Table of ionisation energy and minimum direct gap for films with (001) faces

Scope: 11 films with (001) faces. Quantities: ionisation energy and minimum direct gap. Method: PW91, run in VASP. Structural relaxation was done separately, with PBE, prior to these calculations.

| crystal | crystal structure | film | ionisation energy (eV) | minimum direct gap (eV) |
|---|---|---|---|---|
| TiO2(001) | rutile | 7.4 Å | 5.76 | 1.58 |
| Na3HF2(001) | C2/m | 12.7 Å | 4.70 | 3.86 |
| GeO2(001) | P4_12_12 | 5.5 Å | 8.18 | 1.96 |
| HfO2(001) | I4_1/amd | 7.9 Å | 5.96 | 3.75 |
| SiO2(001) | P4_12_12 | 8.9 Å | 8.22 | 3.56 |
| LuScO3(001) | C2/m | 11.7 Å | 6.12 | 3.94 |
| SnS2(001) | Fd-3m | 13.2 Å | 6.05 | 0.83 |
| ZrO2(001) | I4_1/amd | 16.2 Å | 6.00 | 3.21 |
| OsS2(001) | Pa-3 | 11.3 Å | 4.98 | 0.38 |
| Ba2HfO4(001) | I4/mmm | 20.4 Å | 3.75 | 2.88 |
| MgHf2O5(001) | Cmcm | 10.5 Å | 5.50 | 3.78 |

The data give no clear link between the minimum direct gap and the ionisation energy. LuScO3(001) has the largest minimum direct gap in the table, 3.94 eV, and OsS2(001) the smallest, 0.38 eV.